Below, the gap between filled and empty levels, substitution energy and distance to the site's neighbours are listed for 6 aluminium-doped crystals. These values were obtained from calculations with r2SCAN+D3(BJ) in the unnamed plane-wave code.

```
crystal      crystal structure                      defect  gap between filled and empty levels (eV)  substitution energy (eV)  mean distance to neighbours (Å)
Mg3Zn5O8                    Cm  Al-doped, cell of 32 atoms                                     0.000                      -2.4                             1.79
Ge3Sn                   Pmn2_1  Al-doped, cell of 32 atoms                                     0.000                      -0.1                             2.46
Cd3Cu2Sn3O8                 C2  Al-doped, cell of 32 atoms                                     0.000                      -2.2                             1.81
GaCd2AgTe4               I-42m  Al-doped, cell of 32 atoms                                     1.086                      -0.4                             2.62
GaInO3                P6_3/mmc  Al-doped, cell of 40 atoms                                     2.356                      -2.8                             1.98
GaBiTeO6                  P312  Al-doped, cell of 54 atoms                                     2.902                      -3.1                             1.91
```

Where the gap between filled and empty levels is larger, the substitution energy is mostly lower. An exception is seen with Al-doped GaCd2AgTe4 and Al-doped Mg3Zn5O8: Al-doped GaCd2AgTe4 has the larger gap between filled and empty levels (1.086 eV against 0.000 eV), yet its substitution energy (-0.4 eV) is higher than that of Al-doped Mg3Zn5O8 (-2.4 eV). Averaged over the 3 crystals that contain gallium, the gap between filled and empty levels comes to 2.115 eV. The other crystals give a mean of 0.000 eV. Only neutral defects were considered, and their energies were obtained for atoms exchanged with the pure elements.